Calculations with PBEsol in VASP give the transverse speed of sound, Fermi velocity, Poisson's ratio and longitudinal speed of sound of the 7 crystals that contain indium listed here.

| crystal | structure | transverse speed of sound (km/s) | mean Fermi velocity (×10⁵ m/s) | Poisson's ratio | longitudinal speed of sound (km/s) |
|---|---|---|---|---|---|
| LiIn2Rh | Heusler | 2.233 | 9.08 | 0.322 | 4.361 |
| CaIn | CsCl type | 2.211 | 8.67 | 0.250 | 3.829 |
| AgInTe2 | P4/mmm | 1.847 | 8.18 | 0.315 | 3.555 |
| AlInPt | half-Heusler | 1.736 | 10.88 | 0.392 | 4.115 |
| Li2InPb | Heusler | 1.569 | 11.60 | 0.299 | 2.927 |
| In2Si | antifluorite | 0.867 | 9.19 | 0.459 | 3.129 |
| In3Au | Pmm2 | 0.768 | 12.44 | 0.452 | 2.587 |

Among these crystals, the longitudinal speed of sound is highest for LiIn2Rh and lowest for In3Au, at 4.361 km/s and 2.587 km/s respectively. The transverse speed of sound generally follows the longitudinal speed of sound. A higher longitudinal speed of sound usually comes with a higher transverse speed of sound, though not in every case. One counterexample is AlInPt, whose longitudinal speed of sound of 4.115 km/s is higher than that of CaIn (3.829 km/s), although its transverse speed of sound, 1.736 km/s, is lower than the 2.211 km/s of CaIn.